## Results for crystals of two elements: density and mean nearest-neighbour distance

For 10 crystals of two elements I computed the density and mean nearest-neighbour distance with Vashishta in LAMMPS 22 Jul 2025. The table gives the results.

| crystal | structure | density (g/cm³) | mean nearest-neighbour distance (Å) |
|---|---|---|---|
| SiO2 | I-4m2 | 1.6 | 1.59 |
| SiO2 | P6_3/mmc | 1.9 | 1.61 |
| SiO2 | P2_1 | 2.3 | 1.60 |
| SiO2 | Pccn | 2.5 | 1.60 |
| SiO2 | P6_422 | 2.5 | 1.59 |
| SiO2 | P6_222 | 2.5 | 1.59 |
| SiO2 | P3_121 | 2.6 | 1.60 |
| SiC | R3m | 3.2 | 1.88 |
| SiC | P3m1 | 3.2 | 1.88 |
| SiC | P6_3mc | 3.2 | 1.88 |

Most crystals with a higher density also have a larger mean nearest-neighbour distance. An exception to this tendency: SiO2 (P6_422) has a density of 2.5 g/cm³, above the 1.9 g/cm³ of SiO2 (P6_3/mmc), but its mean nearest-neighbour distance (1.59 Å) is smaller than that of SiO2 (P6_3/mmc) (1.61 Å). The 3 crystals that contain carbon have a mean density of 3.2 g/cm³, the others one of 2.3 g/cm³.